The table lists the band gap, static permittivity and formation energy of 7 crystals of three elements. The values were calculated with PBE in VASP. The mean atomic mass was not computed in the calculations. It is derived from the formula.

```
crystal   structure  band gap (eV)  mean atomic mass (u)  static relative permittivity  formation energy (eV/atom)
SiCO4         F-43m           5.77                  17.3                           5.2                     -1.6698
Mg3ZnS4          Cm           2.81                  33.3                           7.5                     -1.2610
Si4GeC5       I-4m2           1.40                  24.5                          10.5                     -0.1350
CaMg2As2      P-3m1           1.26                  47.7                          16.3                     -0.9462
BiSbO4         Cmmm           0.82                  65.8                          23.7                     -1.2716
RbTaO3          R3m           2.51                  62.9                          42.1                     -2.5804
Ca2Ta2O7      Fd-3m           2.31                  50.4                          68.2                     -3.0556
```

Among these crystals, the static permittivity is highest for Ca2Ta2O7 and lowest for SiCO4. The values are 68.2 and 5.2. Crystals with a higher static permittivity mostly have a higher mean atomic mass as well. Compare Ca2Ta2O7 and BiSbO4. The static permittivity is 68.2 for Ca2Ta2O7 and 23.7 for BiSbO4. The mean atomic mass is 50.4 u for Ca2Ta2O7 and 65.8 u for BiSbO4. So Ca2Ta2O7 has the higher static permittivity but the lower mean atomic mass. The mean static permittivity is 34.8 for the 4 crystals that contain oxygen. It is 11.4 for the rest.